In the table below are the outward shift of the neighbours, density of states near the Fermi level and maximum shift of a host atom of 6 point defects in crystals that contain tungsten. These values were not taken from elsewhere but calculated by us with GFN1-xTB in tblite.

| crystal | crystal structure | defect | mean outward shift of neighbours (Å) | DOS within 0.4 eV of the Fermi level (states/eV per atom) | max. shift of a host atom (Å) |
|---|---|---|---|---|---|
| NbW2MoS8 | Pmm2 | Mo-on-W antisite (site 2 of 2), cell of 24 atoms | 0.025 | 0.3 | 0.03 |
| TaWMo2Se8 | P-6m2 | W-on-Mo antisite, cell of 36 atoms | -0.038 | 0.3 | 0.04 |
| NbW3S8 | Pmm2 | W vacancy (site 2 of 3), cell of 23 atoms | 0.021 | 0.4 | 0.25 |
| NbWSe2S2 | – | Se vacancy (next to 2 Nb and 1 W), sheet, cell of 35 atoms | -0.100 | 0.5 | 0.27 |
| NbWMo2S8 | Pmm2 | S vacancy (site 4 of 4), cell of 23 atoms | -0.209 | 0.2 | 0.33 |
| NbWSeS3 | – | W vacancy, sheet, cell of 35 atoms | -0.077 | 0.5 | 0.43 |

In most cases, the crystals whose outward shift of the neighbours is larger are those whose maximum shift of a host atom is smaller. Against this trend, the W vacancy in NbW3S8 combines a larger outward shift of the neighbours than the W-on-Mo antisite in TaWMo2Se8 (0.021 Å versus -0.038 Å) with a maximum shift of a host atom that is larger (0.25 Å versus 0.04 Å). Among these crystals, the Mo-on-W antisite in NbW2MoS8 has the largest outward shift of the neighbours, at 0.025 Å, while the S vacancy in NbWMo2S8 has the smallest, at -0.209 Å.